This table collects calculated band gaps for 11 crystals of 5 elements. The method throughout is HSE06, and the program is VASP 6.6.1. Before these calculations, the structures had been relaxed with another method, PBEsol. The mean atomic mass is given from the formula of each crystal. No calculation of the structure enters it.

| crystal | structure | band gap (eV) | mean atomic mass (u) |
|---|---|---|---|
| NaLi2Sc3N3Cl3 | Cm | 4.80 | 26.68 |
| MgTiCdSnO6 | R3 | 4.21 | 39.93 |
| YScAlInN4 | Pmm2 | 2.37 | 41.46 |
| NaCaHfNbO6 | F-43m | 3.95 | 43.05 |
| ZrHfTiGeO8 | Pm | 3.55 | 43.18 |
| ScTiRuBiO6 | R3 | 2.58 | 49.89 |
| BaCdWMoO8 | I-4 | 4.18 | 54.79 |
| BaSrTiPbO6 | F-43m | 3.19 | 57.60 |
| ZrHfTi2Pb4O12 | I4mm | 3.53 | 69.31 |
| Zr2Hf2TeSe3S4 | P1 | 2.03 | 86.02 |
| CsRbTl2BrCl5 | Imm2 | 1.33 | 88.43 |

As a rule, crystals with a higher mean atomic mass have a smaller band gap, though the tendency is not strict. One exception is BaCdWMoO8. Its mean atomic mass is higher than that of YScAlInN4 (54.79 u against 41.46 u), yet its band gap is larger (4.18 eV against 2.37 eV). For the 7 crystals that contain oxygen, the mean band gap comes to 3.60 eV. The remaining crystals give a mean of 2.63 eV. Among these crystals the band gap is largest for NaLi2Sc3N3Cl3 and smallest for CsRbTl2BrCl5, with values of 4.80 eV and 1.33 eV.